**Comparing maximum shift of a host atom and defect formation energy among point defects in crystals that contain tellurium**

We begin with a table of 11 point defects in crystals that contain tellurium. It shows the maximum shift of a host atom and defect formation energy of each crystal, calculated in UPET 0.3.1 with PET-OMat-S.

```
crystal	crystal structure	defect	max. shift of a host atom (Å)	defect formation energy (eV)
ZnCdTe2	R3m	Te vacancy (next to 3 Cd and 1 Zn), cell of 27 atoms	0.8	2.1
MoTeS	–	S vacancy, sheet, cell of 35 atoms	0.1	3.2
MgZn4Te5	R3m	Zn vacancy (site 3 of 4), cell of 29 atoms	0.2	2.2
Cd2TeSe	R3m	Te vacancy, cell of 27 atoms	0.7	2.1
Sb4Te3S3	–	S-on-Te antisite (site 1 of 3), sheet, cell of 20 atoms	0.3	-0.4
Zn4CdHgTe6	P3m1	Hg-on-Te antisite (site 1 of 6), cell of 36 atoms	0.3	2.6
ZnCdTeSe	P3m1	Se vacancy, cell of 35 atoms	0.7	2.7
Zn2BeTeSe2	P3m1	Te vacancy, cell of 23 atoms	1.6	3.5
In4Te5S	Cm	H interstitial, cell of 31 atoms	0.4	-0.1
SnPbTe2	R-3m	Sn-on-Pb antisite, cell of 28 atoms	0.0	0.2
CdTe	wurtzite	Te vacancy, cell of 35 atoms	0.8	1.7
```

Of the crystals in the table, the Te vacancy in Zn2BeTeSe2 has the highest defect formation energy, 3.5 eV, and the S-on-Te antisite in Sb4Te3S3 has the lowest, -0.4 eV. In this table, maximum shift of a host atom and defect formation energy show no clear relation to each other. The 5 crystals that contain zinc have a mean defect formation energy of 2.6 eV, while the others have a mean of 1.1 eV. All defects in this section are neutral. Their energies are given for atoms exchanged with the pure elements.